**Crystals of space group I-42m: formation energy and minimum direct gap**

The following table gathers 10 crystals of space group I-42m, together with their formation energy and minimum direct gap as calculated at the r2SCAN level in the unnamed plane-wave code.

\begin{tabular}{lrr}
\hline
crystal & formation energy (eV/atom) & minimum direct gap (eV) \\
\hline
AlAgHg2S4 & -0.57 & 0.9 \\
Mg2GaCuSe4 & -0.99 & 1.4 \\
Li3PS4 & -1.09 & 3.3 \\
VAg3O4 & -1.23 & 1.1 \\
KGe2BiO6 & -1.57 & 1.7 \\
KNa2AsO4 & -1.89 & 4.6 \\
Na3VO4 & -2.32 & 4.5 \\
CaZr2PbO6 & -3.11 & 3.8 \\
Hf3SnO8 & -3.25 & 4.5 \\
Zr3TiO8 & -3.63 & 4.0 \\
\hline
\end{tabular}

Crystals with a larger minimum direct gap tend to have a lower formation energy. Not every pair follows the trend. Compare KNa2AsO4 and Zr3TiO8: the minimum direct gap is 4.6 eV for KNa2AsO4 and 4.0 eV for Zr3TiO8, while the formation energy is -1.89 eV/atom and -3.63 eV/atom, so here the formation energy is higher for the crystal whose minimum direct gap is larger. The 7 crystals that contain oxygen have a mean formation energy of -2.43 eV/atom, while the others average -0.88 eV/atom.